## Substitution energy and density of states near the Fermi level of point defects in crystals that contain molybdenum

Using rev-vdW-DF2 as implemented in Quantum ESPRESSO, we obtain the substitution energy and density of states near the Fermi level of 16 point defects in crystals that contain molybdenum, shown in the table.

```
crystal,crystal structure,defect,substitution energy (eV),DOS within 0.4 eV of the Fermi level (states/eV per atom)
TaMoTeSe3,P3m1,"N-doped, cell of 24 atoms",-0.2,0.372
ZrMoTe2Se2,P3m1,"Bi-doped, cell of 24 atoms",2.3,0.486
TaMoSe4,P-6m2,"S-doped, cell of 24 atoms",-0.4,0.365
TiMoTe4,P-6m2,"As-doped, cell of 24 atoms",0.8,0.411
Nb2WMoSe8,Pmm2,"Br-doped, cell of 24 atoms",-0.8,0.333
TaMoTe2Se2,P3m1,"Bi-doped, cell of 24 atoms",3.2,0.633
NbWMo2S8,Pmm2,"Br-doped, cell of 24 atoms",-0.1,0.198
PtMoTeSe3,P3m1,"Bi-doped, cell of 24 atoms",0.9,0.528
NbMoSe4,P-6m2,"Cl-doped, cell of 24 atoms",-1.2,0.297
TiMoSe2S2,P3m1,"As-doped, cell of 24 atoms",1.6,0.370
MoPI,P6_3mc,"Te-doped, cell of 24 atoms",-0.2,0.283
MoSnSe4,P-6m2,"P-doped, cell of 24 atoms",0.9,0.352
TaMoSe3S,P3m1,"As-doped, cell of 24 atoms",1.7,0.468
TiMoTe3Se,P3m1,"P-doped, cell of 24 atoms",1.0,0.501
TiMoTe2S2,P3m1,"P-doped, cell of 24 atoms",1.3,0.530
NbWMo2Se8,P-6m2,"As-doped, cell of 36 atoms",1.5,0.367
```

Bi-doped TaMoTe2Se2 has the highest substitution energy in the table (3.2 eV), and Cl-doped NbMoSe4 has the lowest substitution energy (-1.2 eV). The substitution energy and the density of states near the Fermi level follow a common tendency, with a higher substitution energy generally going with a higher density of states near the Fermi level. The tendency does not hold for As-doped TiMoSe2S2 and Bi-doped PtMoTeSe3. With a substitution energy of 1.6 eV, As-doped TiMoSe2S2 exceeds Bi-doped PtMoTeSe3 (0.9 eV) in this respect, but its density of states near the Fermi level of 0.370 states/eV per atom is lower than that of Bi-doped PtMoTeSe3, which is 0.528 states/eV per atom.